**Crystals of space group R3m: density, elastic constant C12 and elastic constant C11**

I ran PET-MAD-S 1.6 calculations in UPET for 8 crystals of space group R3m. The table gives the resulting density, elastic constant C12 and elastic constant C11 for each of them.

| crystal | density (g/cm³) | C12 (GPa) | C11 (GPa) |
|---|---|---|---|
| ZrSi8SnC10 | 4.008 | 102.47 | 392.6 |
| HfSiC2 | 7.301 | 84.08 | 277.7 |
| Si3Ge4Sn2C | 4.760 | 56.38 | 102.5 |
| AlGa3TlP5 | 4.565 | 44.02 | 135.8 |
| Ga4InAs3P2 | 4.940 | 39.40 | 123.8 |
| Ca2ClF3 | 2.848 | 37.81 | 98.5 |
| MgSnBi2 | 6.218 | 31.35 | 54.5 |
| In5Sb4As | 5.617 | 30.51 | 79.1 |

Sorting the table by elastic constant C11 does not bring the density values into any recognizable order.